This table contains 19 crystals of space group P1. Their volume per atom and density were not taken from experiment but calculated with PBE in VASP 6.6.1. The mean atomic mass is not a calculated result but follows directly from the chemical formula.

```
crystal          volume per atom (Å³)  mean atomic mass (u)  density (g/cm³)
K2NaBCl6                         28.0                  32.5            1.923
BO2                              10.7                  14.3            2.210
Si2C3                            13.6                  18.4            2.260
TiBe14Al5                        10.9                  15.4            2.350
LiZrN                            19.0                  37.4            3.261
SiC7                              6.9                  14.0            3.367
Mg5CdSe6                         27.4                  59.0            3.574
ScAsS                            21.1                  50.6            3.982
Mg3CdTe4                         35.1                  87.0            4.108
Ga2InP3                          22.7                  57.9            4.240
GaP2                             16.6                  43.9            4.383
Zn2Be3Cd2Hg3S10                  21.2                  65.2            5.120
ZnBe3Te4                         24.4                  75.4            5.126
CdF2                             16.0                  50.1            5.197
AgCl                             22.6                  71.7            5.272
Cd2HgS3                          26.4                  86.9            5.460
GeSnTe3                          30.6                 114.8            6.235
Pb5B4O11                         16.4                  62.8            6.335
Cu5AgOs2                         13.4                 100.8           12.442
```

Crystals with a higher density tend to have a higher mean atomic mass as well. An exception to this tendency is CdF2: its density is higher than that of Mg3CdTe4 (5.197 g/cm³ against 4.108 g/cm³), yet its mean atomic mass is lower (50.1 u against 87.0 u). Density is set by mean atomic mass over volume per atom, and the larger volume per atom of Mg3CdTe4 (35.1 Å³ against 16.0 Å³ for CdF2) more than offsets its heavier atoms. As a result, Mg3CdTe4 is the less dense of the two. Likewise, a higher density is obtained for SiC7 than for K2NaBCl6 (3.367 g/cm³ against 1.923 g/cm³), while the mean atomic mass of SiC7, at 14.0 u, is lower than the 32.5 u computed for K2NaBCl6. For K2NaBCl6, the mean atomic mass is higher than for SiC7, yet the density is lower. This follows from the larger volume per atom of K2NaBCl6, 28.0 Å³ compared with 6.9 Å³.